Lattice parameter a, electron mean free path at 300 K, Drude plasma energy and formation energy of crystals of the Cu3Au type

For 10 crystals of the Cu3Au type, the lattice parameter a, electron mean free path at 300 K, Drude plasma energy and formation energy were calculated with r2SCAN using the unnamed code, and the results are given below.

```
crystal  a (Å)  electron mean free path at 300 K (nm)  Drude plasma energy (eV)  formation energy (eV/atom)
TiIr3    3.851                                    7.5                     6.015                       −0.78
CuW3     3.898                                    7.7                     6.518                        0.32
HfRh3    3.915                                    7.9                     6.125                       −0.78
HfIr3    3.942                                    9.9                     5.997                       −0.85
CuAg3    3.990                                   35.7                     8.727                        0.09
CuAu3    4.009                                   23.4                     7.464                       −0.03
InPt3    4.014                                    5.7                     4.999                       −0.43
Ag3Pd    4.049                                   49.3                     7.415                       −0.07
Ag3Pt    4.051                                   42.7                     7.126                       −0.02
LuAl3    4.158                                   20.5                     6.214                       −0.46
```

The Drude plasma energy and the electron mean free path at 300 K largely increase together: the longer the electron mean free path at 300 K, the higher the Drude plasma energy in most cases. One deviation is found for HfIr3 and CuW3. The electron mean free path at 300 K is 9.9 nm for HfIr3 and 7.7 nm for CuW3, while the Drude plasma energy is 5.997 eV and 6.518 eV, so the Drude plasma energy of HfIr3 is lower despite its longer electron mean free path at 300 K.

A mean Drude plasma energy of 7.756 eV is obtained for the 3 crystals that contain silver, compared with 6.190 eV for the others. The highest Drude plasma energy in the table is found for CuAg3 (8.727 eV), the lowest for InPt3 (4.999 eV).